## Single layers that contain iodine: minimum direct gap, ionisation energy and mean nearest-neighbour distance

This table holds calculated values of minimum direct gap, ionisation energy and mean nearest-neighbour distance for 8 single layers that contain iodine. The calculations used r2SCAN and were run in VASP.

| crystal | minimum direct gap (eV) | ionisation energy (eV) | mean nearest-neighbour distance (Å) |
|---|---|---|---|
| PbI2 | 3.280 | 6.7 | 3.26 |
| SbI3 | 2.560 | 6.4 | 3.04 |
| GeI2 | 2.784 | 6.1 | 3.02 |
| KI | 4.797 | 6.0 | 3.50 |
| NbS2I2 | 1.820 | 5.8 | 2.49 |
| NbIBrO | 1.179 | 5.6 | 2.30 |
| HfTe2I2 | 1.415 | 5.5 | 2.84 |
| CuI | 2.616 | 5.0 | 2.58 |

Crystals with a larger mean nearest-neighbour distance mostly have a higher ionisation energy as well. Compare KI and SbI3: the mean nearest-neighbour distance is 3.50 Å for KI and 3.04 Å for SbI3, while the ionisation energy is 6.0 eV and 6.4 eV. Against the tendency, the ionisation energy of KI is lower. PbI2 reaches the highest ionisation energy in the table (6.7 eV), while CuI has the lowest (5.0 eV).